For 11 sulfur vacancies in crystals that contain sulfur, gap between filled and empty levels and defect formation energy were calculated with PBEsol, using GPAW. The results are tabulated below.

| crystal | crystal structure | defect | gap between filled and empty levels (eV) | defect formation energy (eV) |
|---|---|---|---|---|
| Zn3CdS4 | P3m1 | S vacancy (site 1 of 4), cell of 31 atoms | 1.39 | 3.9 |
| MgZnCd2S4 | P3m1 | S vacancy (next to 1 Cd and 3 Mg), cell of 31 atoms | 1.66 | 3.6 |
| Mg5ZnS6 | Cmmm | S vacancy (site 2 of 4), cell of 23 atoms | 1.71 | 3.1 |
| NbCo2SbS2 | Pmn2_1 | S vacancy (next to 3 Co and 1 Nb), cell of 23 atoms | 0.26 | 2.8 |
| Zn3CdSe2S2 | Cm | S vacancy (next to 3 Cd and 1 Zn), +2.4% biaxial strain in the (11-20) plane, cell of 31 atoms | 1.12 | 2.7 |
| Zn2Cd2SeS3 | P3m1 | S vacancy (site 2 of 3), cell of 31 atoms | 0.90 | 2.6 |
| PbS | rock salt | S vacancy, cell of 53 atoms | 0.00 | 2.1 |
| Pb3SeS2 | P-3m1 | S vacancy (site 2 of 2), cell of 35 atoms | 0.09 | 2.1 |
| TiS2 | Fd-3m | S vacancy, cell of 23 atoms | 0.00 | 1.8 |
| Hf2SnS6 | – | S vacancy (next to 1 Hf and 2 Sn), sheet, cell of 26 atoms | 0.54 | 1.6 |
| LiSbS2 | I4_1/amd | S vacancy, cell of 31 atoms | 0.31 | 1.6 |

In most pairs of crystals, the one with the higher defect formation energy also has the larger gap between filled and empty levels. The tendency does not hold for the S vacancy in PbS and the S vacancy in Hf2SnS6. Despite a higher defect formation energy (2.1 eV against 1.6 eV), the S vacancy in PbS has a smaller gap between filled and empty levels, 0.00 eV against 0.54 eV. Mean gap between filled and empty levels: 1.36 eV for the 5 crystals that contain zinc, 0.20 eV for the rest. Defects here carry no charge. Energies are given for atoms exchanged with the pure elements.